Density and mean nearest-neighbour distance for a set of crystals that contain antimony

The table below lists the density and mean nearest-neighbour distance of 10 crystals that contain antimony, as calculated with PET-OMAD-S in UPET 0.3.1. Unlike the other columns, the mean atomic mass is obtained from the formula alone and was not calculated.

```
crystal,structure,mean atomic mass (u),density (g/cm³),mean nearest-neighbour distance (Å)
Li3SbS3,R3c,34.11,2.962,2.4014
Na2ScBiSb,P4/nmm,84.34,4.661,3.0372
AlGa4Sb5,Cm,91.47,5.303,2.6466
Al4SbAs3,Pmm2,56.81,3.878,2.4862
AlGaSbP,P222_1,62.36,4.275,2.4605
TlSbSe2,R-3m,121.02,7.338,2.9556
AlSb,I-4m2,74.37,5.454,2.8065
OsSb2,Pnnm,144.58,11.307,2.6249
Al4SbAsP2,Pm,45.82,3.304,2.4176
AlGa3Sb2N2,Pmm2,63.46,5.731,2.1480
```

Of the crystals listed, Na2ScBiSb has the largest mean nearest-neighbour distance (3.0372 Å), while AlGa3Sb2N2 has the smallest mean nearest-neighbour distance (2.1480 Å). On the whole, a larger mean nearest-neighbour distance is accompanied by a higher mean atomic mass, though some exceptions occur.

An exception to this is found in Na2ScBiSb and OsSb2. The mean nearest-neighbour distance of Na2ScBiSb is larger (3.0372 Å against 2.6249 Å), yet its mean atomic mass is lower, at 84.34 u compared with 144.58 u. If AlGa4Sb5 is compared with OsSb2, the values of mean nearest-neighbour distance, 2.6466 Å and 2.6249 Å, are seen to be close, while those of mean atomic mass, 91.47 u and 144.58 u, are not.